### Density of states near the Fermi level, distance to the site's neighbours and maximum atomic spin moment of point defects in crystals that contain nickel

Below are calculated density of states near the Fermi level, distance to the site's neighbours and maximum atomic spin moment for 16 point defects in crystals that contain nickel. Method: PBEsol, program: VASP 6.6.1.

| crystal | crystal structure | defect | DOS within 0.4 eV of the Fermi level (states/eV per atom) | mean distance to neighbours (Å) | max. spin moment of an atom (μB) |
|---|---|---|---|---|---|
| Li2InNi | F-43m | 12.5% Co | 0.5 | 2.640 | 0.11 |
| ZnNi3 | Cu3Au type | 12.5% Cu | 1.3 | 2.475 | 0.40 |
| Ni | fcc | 3.7% W | 1.5 | 2.471 | 0.58 |
| Ni2Pt | P-3m1 | 5.56% Al | 1.4 | 2.584 | 0.72 |
| NiPd | P4mm | 8.33% Ag | 1.4 | 2.698 | 0.73 |
| MnAl4Ni3 | P4/mmm | 6.25% Ge | 0.5 | 2.456 | 2.03 |
| ZnNi | P4/mmm | 6.25% Fe | 0.4 | 2.554 | 2.06 |
| YNi5 | P6/mmm | 10% Fe | 1.1 | 2.390 | 2.50 |
| Co2NiIr | P3m1 | 12.5% Fe | 1.2 | 2.517 | 2.65 |
| Fe2Co3Ni3 | P4mm | 8.33% Zn | 0.9 | 2.498 | 2.66 |
| MnFe2Ni5 | Cmmm | 25% Al | 1.0 | 2.497 | 2.80 |
| FeNi3 | P4/mmm | 25% Ga, +2.4% biaxial strain in the (001) plane | 0.9 | 2.507 | 2.80 |
| FeCoNiPt | Pmmm | 12.5% Cu | 0.8 | 2.587 | 2.88 |
| MnFeNi5Pt | P4/mmm | 20% Li | 0.8 | 2.515 | 3.36 |
| MnFe2Ni9 | P4/mmm | 11.1% Au | 0.8 | 2.595 | 3.53 |
| TbYNi4 | F-43m | 25% Ag | 1.5 | 2.575 | 5.73 |

Of all the crystals here, YNi5 with 10% Fe has the smallest distance to the site's neighbours, 2.390 Å, and NiPd with 8.33% Ag the largest, 2.698 Å. Maximum atomic spin moment and distance to the site's neighbours don't follow each other in any obvious way here.